Calculated maximum gap near the Fermi level and outward shift of the neighbours of point defects in crystals that contain scandium

The table lists the maximum gap near the Fermi level and outward shift of the neighbours of 14 point defects in crystals that contain scandium, calculated with r2SCAN in VASP.

| crystal | crystal structure | defect | max. gap near the Fermi level (eV) | mean outward shift of neighbours (Å) |
|---|---|---|---|---|
| Sc2Al3InN6 | Cm | In-on-Al antisite (site 2 of 3), cell of 36 atoms | 2.273 | 0.1 |
| ScAl2BiO6 | R3 | Bi vacancy, cell of 39 atoms | 3.966 | 0.1 |
| YScO3 | P2_1/m | Y-on-Sc antisite, cell of 30 atoms | 4.533 | 0.1 |
| Sc4AlN5 | I4/m | N vacancy (next to 1 Al and 5 Sc), cell of 29 atoms | 0.373 | 0.1 |
| YSc4N5 | C2/m | Y-on-Sc antisite (site 2 of 2), cell of 30 atoms | 0.393 | 0.1 |
| Sc3AlN4 | R-3m | N vacancy (next to 6 Sc), cell of 31 atoms | 0.349 | 0.1 |
| YSc2InN4 | R-3m | In-on-Sc antisite, cell of 32 atoms | 1.271 | 0.0 |
| YSc3In2N6 | Amm2 | N vacancy (next to 2 In, 3 Sc and 1 Y), cell of 23 atoms | 0.294 | 0.0 |
| Sc3Al3Ga2P8 | Cmm2 | Ga-on-P antisite (next to 2 Al, 1 Ga and 1 Sc), cell of 32 atoms | 0.252 | 0.0 |
| YScIn2N4 | Pmm2 | N vacancy (site 1 of 4), cell of 31 atoms | 0.903 | 0.0 |
| LuScTa2O8 | P2 | O vacancy (next to 1 Lu, 1 Sc and 1 Ta), cell of 23 atoms | 2.943 | 0.0 |
| ScInN2 | P3m1 | Sc-on-In antisite (site 1 of 3), cell of 36 atoms | 1.599 | 0.0 |
| Sc3InN4 | I4/mmm | Sc-on-In antisite, cell of 32 atoms | 0.906 | -0.1 |
| ScAl3N4 | Pm-3m | Al-on-Sc antisite, cell of 32 atoms | 2.989 | -0.1 |

The table shows no clear relation between the maximum gap near the Fermi level and the outward shift of the neighbours. A mean maximum gap near the Fermi level of 3.814 eV applies to the 3 crystals that contain oxygen, while the rest average 1.055 eV.